**Calculated work function and density of states near the Fermi level of films that contain copper**

For 6 films that contain copper, the table gives the work function and density of states near the Fermi level obtained from r2SCAN+D3(BJ) calculations in GPAW 26.7.0. The crystal structures had been relaxed with PBEsol before these calculations.

```
crystal           crystal structure                     film  work function (eV)  DOS within 0.2 eV of the Fermi level (states/eV per atom)
CuF2(010)                    P2_1/c                    4.6 Å                7.35                                                        0.8
Cu3Se2(100)                 P-42_1m                    9.4 Å                5.64                                                        0.7
Al2Cu(001)                     Immm                    4.1 Å                4.46                                                        0.3
Al5Cu7Sn2(11-20)                  –  10 Å, Sn at the surface                4.42                                                        0.2
AlCu(11-20)                       –  10 Å, Al at the surface                4.13                                                        0.3
CuSn(001)                         –   7 Å, Sn at the surface                3.81                                                        0.3
```

The density of states near the Fermi level and the work function tend to rise together: crystals with a higher density of states near the Fermi level mostly show a larger work function. An exception is CuSn(001) against Al5Cu7Sn2(11-20): CuSn(001) has the higher density of states near the Fermi level of the two (0.3 states/eV per atom against 0.2 states/eV per atom), yet its work function of 3.81 eV is smaller than that of Al5Cu7Sn2(11-20) (4.42 eV). Averaged over the 3 crystals that contain aluminium, the density of states near the Fermi level comes to 0.3 states/eV per atom. For the others the mean is 0.6 states/eV per atom.